Calculated values of density, volume per atom and net spin moment per atom for crystals of four elements

Using SIESTA, PBE calculations were carried out for 10 crystals of four elements. The table holds their calculated density, volume per atom and net spin moment per atom. Compared with measurement, PBE volumes are usually a little larger and PBE densities a little lower.

| crystal | structure | density (g/cm³) | volume per atom (Å³) | net moment per atom (μB) |
|---|---|---|---|---|
| SrCaCr2Bi4 | P4mm | 7.5 | 29.722 | 0.982 |
| Co2Ni4PdPt | Pmmm | 11.2 | 12.163 | 0.917 |
| SrCaFe2Bi4 | P4mm | 8.0 | 27.883 | 0.756 |
| Co5PdSiGe2 | Amm2 | 8.4 | 12.576 | 0.500 |
| BaSr2Ru3O9 | P4/mmm | 6.6 | 12.749 | 0.386 |
| TaNbV2O8 | Immm | 6.2 | 11.199 | 0.330 |
| TaNbV2O8 | C222 | 5.6 | 12.459 | 0.319 |
| Sr2HfRuO6 | I4/m | 6.9 | 13.168 | 0.200 |
| Sr2HfRuO6 | P4/mcc | 6.9 | 13.204 | 0.200 |
| Ba3NiP2O | P4/mmm | 4.4 | 29.414 | 0.156 |

Of all entries, Co2Ni4PdPt gave the highest density (11.2 g/cm³) and Ba3NiP2O the lowest (4.4 g/cm³). Where the density was higher, the net spin moment per atom was usually larger too. Sr2HfRuO6 (I4/m) (density 6.9 g/cm³, net spin moment per atom 0.200 μB) and TaNbV2O8 (Immm) (density 6.2 g/cm³, net spin moment per atom 0.330 μB) did not fit: the crystal with the higher density had the smaller net spin moment per atom. Likewise, Co5PdSiGe2 showed the higher density (8.4 g/cm³, compared with 7.5 g/cm³ for SrCaCr2Bi4), while its net spin moment per atom was smaller (0.500 μB, compared with 0.982 μB). For the 6 entries that contain oxygen, the mean density came to 6.1 g/cm³. For the others it came to 8.8 g/cm³.